### A table of density of states near the Fermi level and surface energy for films with (110) faces

Using PBEsol in GPAW, we calculated the density of states near the Fermi level and surface energy of 7 films with (110) faces, and the results are listed below.

```
crystal       crystal structure    film  DOS within 0.2 eV of the Fermi level (states/eV per atom)  surface energy (J/m²)
MoC(110)            zinc blende   6.6 Å                                                        0.6                  1.866
CoNiSi4(110)           I4_1/amd   3.8 Å                                                        0.5                  1.747
ZrSi(110)                  Cmcm  10.5 Å                                                        0.7                  2.635
TiNb(110)              I4_1/amd   9.1 Å                                                        1.6                  2.076
WGe2(110)                I4/mmm   9.4 Å                                                        0.6                  1.935
ZrTiSi4(110)               C2/m  10.5 Å                                                        0.4                  2.053
AlRu2Mo(110)            Heusler   8.6 Å                                                        0.7                  2.424
```

At the top end of the surface energy range sits ZrSi(110) with 2.635 J/m², and at the bottom end sits CoNiSi4(110) with 1.747 J/m². Crystals with a higher density of states near the Fermi level tend to have a higher surface energy as well, though there are exceptions. Exceptions exist. For MoC(110), the density of states near the Fermi level is 0.6 states/eV per atom and the surface energy 1.866 J/m², for ZrTiSi4(110) they are 0.4 states/eV per atom and 2.053 J/m², so the density of states near the Fermi level of MoC(110) is higher while its surface energy is lower.